**Surface energy, mean nearest-neighbour distance and work function of films with (100) faces that contain nitrogen**

For 10 films with (100) faces that contain nitrogen, the table gives surface energy, mean nearest-neighbour distance and work function as calculated with r2SCAN in the unnamed code.

| crystal | crystal structure | film | surface energy (J/m²) | mean nearest-neighbour distance (Å) | work function (eV) |
|---|---|---|---|---|---|
| YAl2N3(100) | P2_1/m | 5.6 Å | 3.13 | 1.959 | 2.920 |
| Sc4AlN5(100) | C2/m | 13.5 Å | 3.73 | 2.084 | 3.048 |
| NbW2CN2(100) | C2 | 6.1 Å | 3.30 | 2.076 | 3.375 |
| TiMoN(100) | Imma | 4.1 Å | 2.10 | 2.019 | 3.528 |
| YSc4N5(100) | C2/m | 4.7 Å | 3.41 | 2.023 | 3.708 |
| YScInN3(100) | Imm2 | 5.0 Å | 2.57 | 2.218 | 3.860 |
| Zr3HfN4(100) | Imm2 | 7.9 Å | 2.61 | 2.165 | 3.887 |
| TaWN2(100) | Imm2 | 4.4 Å | 2.85 | 2.094 | 4.216 |
| Ga3Sb2N(100) | I-4m2 | 3.9 Å | 0.30 | 2.251 | 4.516 |
| Sc3In2N5(100) | C2/m | 13.8 Å | 2.61 | 2.180 | 5.184 |

At the top of the range, Sc3In2N5(100) reaches a work function of 5.184 eV. At the bottom stands YAl2N3(100) with 2.920 eV. On the whole, the crystals with a larger mean nearest-neighbour distance are also those with a larger work function, with some exceptions. Sc4AlN5(100) runs against this: its mean nearest-neighbour distance is larger than that of TiMoN(100) (2.084 Å against 2.019 Å), yet its work function, 3.048 eV, is smaller than the 3.528 eV of TiMoN(100). With a mean nearest-neighbour distance of 2.084 Å and 2.094 Å, Sc4AlN5(100) and TaWN2(100) are close, but their work function differs clearly, 3.048 eV against 4.216 eV.